**Calculated minimum optical phonon frequency, band gap and bulk modulus for crystals that contain sulfur**

What follows is a table of minimum optical phonon frequency, band gap and bulk modulus for 8 crystals that contain sulfur, all of it calculated with PBEsol in VASP.

| crystal | structure | min. optical phonon at Γ (cm⁻¹) | band gap (eV) | bulk modulus (GPa) |
|---|---|---|---|---|
| Pb2TeS | R-3m | 56 | 0.39 | 51.8 |
| KNbS2 | P6_3/mmc | 53 | 0.82 | 78.5 |
| Zn2HgSe2S | I-4m2 | 29 | 0.37 | 64.0 |
| BeCd3Se2S2 | P3m1 | 26 | 0.84 | 59.8 |
| ZnHg2S3 | P3m1 | 22 | 0.00 | 63.9 |
| Hg2SeS | Cm | 20 | 0.00 | 54.5 |
| MgHg2Te2S | Imm2 | 14 | 0.00 | 44.3 |
| Ge4TeSe2S | Pmmm | -119 | 0.00 | 64.5 |

The 4 crystals that contain mercury average 0.09 eV in band gap. The remaining ones average 0.51 eV. The band gap and the minimum optical phonon frequency largely move in step: the larger the one, the higher the other, as a rule. BeCd3Se2S2 and Pb2TeS break the pattern. With 0.84 eV, BeCd3Se2S2 has the larger band gap (against 0.39 eV for Pb2TeS), while its minimum optical phonon frequency of 26 cm⁻¹ is lower than the 56 cm⁻¹ of Pb2TeS. Band gaps calculated with PBEsol are usually smaller than measured ones. A word on reading the table: negative entries are really imaginary frequencies, and any such entry means the crystal is not stable in this arrangement.